Crystals of space group P4/mmm: volume per atom and density

We calculated the volume per atom and density of 9 crystals of space group P4/mmm. The method was PBE, and the program was VASP. The column for mean atomic mass needs no calculation. The formula of each crystal determines it.

```
crystal   volume per atom (Å³)  density (g/cm³)  mean atomic mass (u)
Ta2SiOF2                 15.48              7.9                  74.0
SiGe3                    18.48              5.5                  61.5
RbCl2                    35.26              2.5                  52.1
Mg5Re                    25.00              3.4                  51.3
TiAl6Ni5                 12.84              5.4                  41.9
Mg2Ge2N                  21.93              3.1                  41.6
ZrTi2B3                  14.09              4.3                  36.6
Be2CdO3                   8.83              5.6                  29.7
Na3GeBH2                 19.05              1.9                  22.1
```

- The volume per atom of RbCl2 is the largest in this set, at 35.26 Å³. At the other end, Be2CdO3 has a volume per atom of 8.83 Å³.
- Crystals with a larger volume per atom tend to have a lower density. The trend is not strict.
- The trend does not hold for Ta2SiOF2 and TiAl6Ni5. Ta2SiOF2 has a larger volume per atom than TiAl6Ni5 (15.48 Å³ and 12.84 Å³). Its density of 7.9 g/cm³ is still higher than the 5.4 g/cm³ of TiAl6Ni5.
- Ta2SiOF2 is denser than TiAl6Ni5, although it has the larger volume per atom. The reason is the mean atomic mass. It is 74.0 u for Ta2SiOF2 and 41.9 u for TiAl6Ni5. Since density is mean atomic mass over volume per atom, the heavier atoms of Ta2SiOF2 outweigh its larger volume.